## Calculated band gaps of crystals that contain sulfur

We look at 13 crystals that contain sulfur. The table gives their band gaps. The values were calculated in VASP with optB88-vdW. The crystal structures were relaxed beforehand with PBEsol. The mean atomic mass was worked out from the formula. It is not a result of the calculations.

```
crystal              band gap (eV)  mean atomic mass (u)
Sn4TeSe2S (Pmm2)              0.00                  99.1
Fe4Te3S (Pmm2)                0.00                  79.8
NiCuSe2S2 (P2/m)              0.00                  57.4
HfSn3S8 (R-3m)                0.64                  65.9
Cd4SO3 (P-43m)                0.00                  66.2
Cu3AsS4 (I-42m)               0.00                  49.2
AlGaAg2S4 (I-42m)             1.02                  55.1
LuAgS2 (I4_1/amd)             0.72                  86.7
SrGeS3 (R3m)                  0.22                  51.3
SiSnSe2S2 (C2)                1.60                  61.5
Cd10Hg2Te10SeS (P1)           0.21                 121.3
Pb2SeS (P4/mmm)               0.19                 131.4
CsK3Se5S (P1)                 0.84                  67.7
```

3 crystals in the table contain tellurium. Their mean band gap is 0.07 eV. The other crystals have a mean band gap of 0.52 eV. In this table, knowing the mean atomic mass does not tell us much about the band gap.

Keep in mind that calculations of this kind cannot tell us whether every crystal here can be made. Some are known only on paper.